For 12 indium-doped crystals, the table reports change in volume per atom and distance to the site's neighbours. All entries come from SevenNet-l3i5 calculations run in SevenNet.

| crystal | crystal structure | defect | change in volume (%) | mean distance to neighbours (Å) |
|---|---|---|---|---|
| HfGe5N8 | I-4 | In-doped, cell of 28 atoms | 2.894 | 2.16 |
| Si3Ge7 | R3m | In-doped, cell of 30 atoms | 2.111 | 2.63 |
| Si | P6_3/mmc | In-doped, cell of 36 atoms | 1.764 | 2.56 |
| Zn3Hg3SeS5 | P3m1 | In-doped, cell of 36 atoms | 1.629 | 2.56 |
| SiGeSn2O8 | Cmmm | In-doped, cell of 24 atoms | 0.797 | 2.13 |
| MgAg3 | Cmmm | In-doped, cell of 32 atoms | 0.615 | 2.99 |
| MgHgTeSe | R3m | In-doped, cell of 28 atoms | 0.479 | 2.72 |
| Al2CdS4 | I-4 | In-doped, cell of 35 atoms | 0.316 | 2.55 |
| ZnCdO2 | P3m1 | In-doped, cell of 48 atoms | 0.243 | 2.10 |
| Cu2ZnSnS4 | I-4 | In-doped, cell of 32 atoms | -0.038 | 2.49 |
| Cu2AuSn3 | P6_3/mmc | In-doped, cell of 36 atoms | -0.050 | 2.82 |
| Bi2SeO2 | I4/mmm | In-doped, cell of 25 atoms | -1.321 | 2.31 |

Sorted by distance to the site's neighbours, the crystals fall in no recognizable order of change in volume per atom.